Films that contain gallium: electron affinity, minimum direct gap and ionisation energy

SIESTA calculations at the PBE+D3 level gave the electron affinity, minimum direct gap and ionisation energy of the 9 films that contain gallium listed here. Structure relaxation was done separately, with PBEsol.

| crystal | crystal structure | film | electron affinity (eV) | minimum direct gap (eV) | ionisation energy (eV) |
|---|---|---|---|---|---|
| AlGa4Sb5(11-20) | R3m | 4.3 Å | 3.6 | 1.42 | 4.70 |
| Al3Ga2As3P2(100) | Imm2 | 7.9 Å | 4.1 | 1.55 | 5.15 |
| GaInP2(11-20) | P3m1 | 8.0 Å | 3.6 | 1.91 | 5.34 |
| AlGaInN3(001) | P2_1 | 9.8 Å | 4.3 | 1.74 | 6.02 |
| Al3Ga2SbAs4(11-20) | R3m | 4.1 Å | 3.5 | 1.88 | 5.21 |
| GaIn3P4(11-20) | R3m | 6.1 Å | 4.5 | 0.81 | 5.11 |
| GaP(10-10) | wurtzite | 13.3 Å | 3.7 | 1.54 | 5.04 |
| AlGa2AsP2(11-20) | P3m1 | 5.9 Å | 4.9 | 0.53 | 5.28 |
| GaIn2As2P(010) | Imm2 | 6.2 Å | 4.6 | 0.82 | 4.74 |

The electron affinity tends to be smaller where the minimum direct gap is larger. Compare AlGaInN3(001) and AlGa4Sb5(11-20): the minimum direct gap is 1.74 eV against 1.42 eV, the electron affinity 4.3 eV against 3.6 eV, so AlGaInN3(001) combines a larger minimum direct gap with an electron affinity that is larger. Mean minimum direct gap: 1.19 eV for the 6 crystals that contain phosphorus, 1.68 eV for the rest. The minimum direct gap ranges from 0.53 eV for AlGa2AsP2(11-20) to 1.91 eV for GaInP2(11-20).